The table below lists volume per atom and formation energy for 13 crystals of space group Pm, all calculated with MACE-MPA-0+D3(BJ) in MACE. Not every crystal in this list is known to be makeable, and some exist only on paper. Calculations of this kind cannot settle that.

```
crystal	volume per atom (Å³)	formation energy (eV/atom)
Al2Ga2Sb3P	26.5	-0.1556
AlIn7As2P6	25.8	-0.2165
Zn3BeCd4Te8	30.8	-0.3256
Ga5InAs3P3	22.4	-0.3258
Cd4Te3Se	33.5	-0.4058
AlGaAsP	21.5	-0.4294
Sn2Se3S	24.8	-0.4442
ZrSi2GeSn2N8	13.6	-0.5645
GaInSeS	26.0	-0.5914
W3MoSe4S4	19.1	-0.7797
HfSi4GeN8	11.6	-1.0596
Hf2TiPb3O9	13.9	-2.6929
KNa2TaNb2O9	12.9	-2.6956
```

The formation energy and the volume per atom move in the same direction for most of these crystals, with a higher formation energy generally meaning a larger volume per atom. Look at AlIn7As2P6 and Cd4Te3Se to see that the rule is not strict: AlIn7As2P6 has a higher formation energy (-0.2165 eV/atom against -0.4058 eV/atom), but a smaller volume per atom (25.8 Å³ against 33.5 Å³).